The table below lists the longitudinal speed of sound and estimated Vickers hardness of 11 crystals that contain aluminium, as calculated with SevenNet-0 in SevenNet 0.13.0.

```
crystal,structure,longitudinal speed of sound (km/s),estimated Vickers hardness (GPa)
AlInAs2,P-4m2,4.3,3.50
Al5B3N8,Pm,10.7,15.95
AlIn2Sb2As,P3m1,3.5,2.07
Al3SbAs2,Cm,5.0,3.82
Al4InN5,R3m,8.5,13.16
AlGa3InN5,Imm2,7.0,12.19
GaAlAs2,I-42d,4.9,4.54
Al2GaP3,P3m1,6.4,4.47
Al2GaSb3,P3m1,3.9,2.58
Al2SbP,P-4m2,5.4,3.71
Al6P5N,C222,7.7,5.43
```

Of the crystals listed, Al5B3N8 has the highest longitudinal speed of sound, 10.7 km/s, and AlIn2Sb2As has the lowest longitudinal speed of sound, 3.5 km/s. A broad positive relation between estimated Vickers hardness and longitudinal speed of sound is observed: a higher estimated Vickers hardness mostly goes with a higher longitudinal speed of sound. Compare GaAlAs2 and Al2SbP: the estimated Vickers hardness is higher for GaAlAs2 (4.54 GPa against 3.71 GPa), whereas the longitudinal speed of sound of GaAlAs2 is lower (4.9 km/s against 5.4 km/s). This does not follow the tendency. For the subset of 4 crystals that contain nitrogen, the average longitudinal speed of sound amounts to 8.5 km/s, whereas the other crystals average 4.8 km/s.